**Crystals that contain gallium: band gaps**

Listed here are 11 crystals that contain gallium with their band gaps. The values come from calculations with HSE06, run in VASP 6.6.1. The geometries used here come from an earlier relaxation with PBEsol. Mean atomic masses in the table come directly from the formulas, not from the calculations.

| crystal | mean atomic mass (u) | band gap (eV) |
|---|---|---|
| Sc3GaO6 (R3) | 30.06 | 6.2 |
| Y2AlGaO6 (R3) | 37.05 | 6.1 |
| LaYGa2O6 (P3m1) | 46.33 | 2.5 |
| Ga4InN5 (I-4m2) | 46.37 | 2.2 |
| Ga2CS (R3m) | 45.88 | 1.7 |
| Ga2SbP (I-42d) | 73.05 | 1.7 |
| Ga3InAs2P2 (Pm) | 66.97 | 1.4 |
| GaB3Sb2P2 (Cmm2) | 50.95 | 0.3 |
| Ga4InSbAs4 (R3m) | 81.52 | 0.2 |
| CaLiGaAs2 (P3m1) | 53.32 | 0.2 |
| GaInTl2Se4 (P2/m) | 113.65 | 0.0 |

The band gap and the mean atomic mass mostly move in opposite directions in this table. Ga2SbP runs against this tendency: its band gap of 1.7 eV is larger than that of GaB3Sb2P2 (0.3 eV), yet its mean atomic mass, 73.05 u, is higher than the 50.95 u of GaB3Sb2P2. Calculations of this kind do not show whether all of these crystals can be made, and some exist only on paper.